Crystals that contain gallium compared by longitudinal speed of sound, volume per atom and minimum optical phonon frequency

We calculated the longitudinal speed of sound, volume per atom and minimum optical phonon frequency for 9 crystals that contain gallium with PET-MAD-S 1.6 in UPET 0.3.1, and the results are listed below.

| crystal | structure | longitudinal speed of sound (km/s) | volume per atom (Å³) | min. optical phonon at Γ (cm⁻¹) |
|---|---|---|---|---|
| Ga2PN | P-4m2 | 6.6 | 15.467 | 136.1 |
| Zr10AlGaSi6 | P-31m | 6.1 | 18.521 | 108.3 |
| Ga3SbN4 | Pm | 5.5 | 12.891 | 102.9 |
| Al2Ga3InP3N3 | P31m | 6.7 | 15.848 | 97.3 |
| Al2Ga3As3N2 | Imm2 | 5.9 | 17.370 | 82.2 |
| GaCd2CuS4 | I-42m | 4.6 | 21.820 | 61.1 |
| GaTlAsP | Pmm2 | 4.0 | 25.129 | 51.7 |
| Na6ZnGa2 | R-3m | 3.7 | 26.172 | 45.9 |
| Ga5As4P | R3m | 4.9 | 22.279 | 45.5 |

The minimum optical phonon frequency runs from 45.5 cm⁻¹ for Ga5As4P up to 136.1 cm⁻¹ for Ga2PN. Crystals with a larger volume per atom mostly have a lower minimum optical phonon frequency. The trend is not followed by Zr10AlGaSi6 and Al2Ga3InP3N3. The volume per atom of Zr10AlGaSi6 is larger (18.521 Å³, against 15.848 Å³ for Al2Ga3InP3N3), while the minimum optical phonon frequency of Zr10AlGaSi6, at 108.3 cm⁻¹, is higher than the 97.3 cm⁻¹ of Al2Ga3InP3N3. We can split the table into two groups: 4 crystals that contain nitrogen, with a mean minimum optical phonon frequency of 104.6 cm⁻¹, and the rest, with a mean of 62.5 cm⁻¹.